### Data set of crystals of four elements with minimum optical phonon frequency and band gap

Listed below are the minimum optical phonon frequency and band gap of 9 crystals of four elements, as calculated with PBEsol in GPAW.

| crystal | min. optical phonon at Γ (cm⁻¹) | band gap (eV) |
|---|---|---|
| ScInCu2O4 (C2/m) | 61.7 | 1.164 |
| MgScTe2I (I-4m2) | −25.0 | 0.832 |
| CuBiPCl (Pmn2_1) | 35.9 | 0.443 |
| Cs2GeSnI6 (P4/m) | −98.4 | 0.154 |
| SrCd2SbP (P3m1) | 55.7 | 0.000 |
| Ga2InSbAs2 (P3m1) | 41.1 | 0.000 |
| AlGaNiRu (P4mm) | 150.7 | 0.000 |
| GeSn2Te2Se (P-3m1) | −39.9 | 0.000 |
| Zn2HgTe2S (P3m1) | 21.4 | 0.000 |

At the top end of the minimum optical phonon frequency range stands AlGaNiRu with 150.7 cm⁻¹. The bottom end is Cs2GeSnI6 with −98.4 cm⁻¹. In this table, minimum optical phonon frequency and band gap show no clear relation. Phonon frequencies below zero in this table are imaginary frequencies written with a minus sign. They show that the structure is not stable in this form.